Crystals that contain phosphorus: band gap, effective hole mass and effective electron mass

Listed are 9 crystals that contain phosphorus and their band gap, effective hole mass and effective electron mass. The calculations used PBEsol and were carried out in CP2K. The structures were relaxed with a different method, PBE, before these calculations. The mean atomic mass is taken from the formula of each crystal. It is not a result of the calculations.

| crystal | structure | band gap (eV) | hole mass (mₑ) | electron mass (mₑ) | mean atomic mass (u) |
|---|---|---|---|---|---|
| GaInP2 | Pca2_1 | 0.845 | 0.16 | 0.064 | 61.6 |
| Al5GaAs5P | Pm | 1.174 | 0.34 | 0.307 | 50.9 |
| Al5GaAsP5 | Pmm2 | 1.324 | 0.32 | 0.308 | 36.2 |
| Al3InSb2P2 | Cm | 0.717 | 0.18 | 0.248 | 62.7 |
| AlInSbP | Cm | 0.373 | 0.11 | 0.059 | 73.6 |
| B3PN2 | Cmc2_1 | 2.915 | 0.71 | 0.384 | 15.2 |
| CsCrP2Se7 | C2 | 0.726 | 3.74 | 0.325 | 72.7 |
| InP | wurtzite | 0.376 | 0.09 | 0.033 | 72.9 |
| B3P2N | Cmc2_1 | 1.606 | 0.55 | 0.362 | 18.1 |

The effective hole mass ranges from 0.09 mₑ for InP to 3.74 mₑ for CsCrP2Se7. As a rule here, the effective electron mass is larger in crystals whose effective hole mass is larger. Compare Al5GaAs5P with Al5GaAsP5. With 0.34 mₑ against 0.32 mₑ, Al5GaAs5P has the larger effective hole mass. Its effective electron mass, however, is smaller, at 0.307 mₑ against 0.308 mₑ. Crystals that contain indium, 4 in all, average 0.14 mₑ in effective hole mass, against 1.13 mₑ for the rest. These results say nothing about whether each crystal can actually be made. Some are known only from calculations.